**On the elastic constant C13, transverse speed of sound, elastic constant C33 and Young's modulus of crystals of four elements**

The elastic constant C13, transverse speed of sound, elastic constant C33 and Young's modulus of 9 crystals of four elements were calculated with MACE-MPA-0 by means of MACE 0.3.16. The values are reported in the table below.

| crystal | structure | C13 (GPa) | transverse speed of sound (km/s) | C33 (GPa) | Young's modulus (GPa) |
|---|---|---|---|---|---|
| AlCuHg2Se4 | I-4 | 42.2 | 1.6 | 55 | 46.5 |
| SrTiRu2Si2 | P4mm | 48.7 | 2.3 | 60 | 73.6 |
| In4CdAs4Se | R3m | 31.5 | 1.9 | 90 | 49.9 |
| ScFeBi2O6 | R-3 | 35.9 | 2.6 | 129 | 131.3 |
| Ba2GePbO6 | P4/mmm | 72.2 | 3.1 | 197 | 174.7 |
| Mg2ZnCdO4 | P4/mmm | 108.0 | 3.5 | 215 | 178.0 |
| CrAlMoC | P6_3mc | 124.5 | 3.9 | 340 | 250.0 |
| TiVCN | P4mm | 120.7 | 5.4 | 445 | 408.3 |
| TaNbVC3 | I4mm | 141.8 | 4.5 | 613 | 477.1 |

As a rule, though not without exceptions, the crystals with the higher elastic constants C33 are also those with the higher Young's moduli. An exception is provided by In4CdAs4Se and SrTiRu2Si2. The elastic constant C33 is higher for In4CdAs4Se, at 90 GPa compared with 60 GPa, yet the Young's modulus of In4CdAs4Se is lower, at 49.9 GPa compared with 73.6 GPa. Of all entries, the Young's modulus of TaNbVC3 is the highest, with 477.1 GPa. The Young's modulus of AlCuHg2Se4 is the lowest, with 46.5 GPa. Averaged over the 3 crystals that contain carbon, the Young's modulus amounts to 378.5 GPa. For the rest of the table the corresponding mean is 109.0 GPa.

Calculations of this kind do not show whether all of these crystals can be made, and some of them exist only on paper.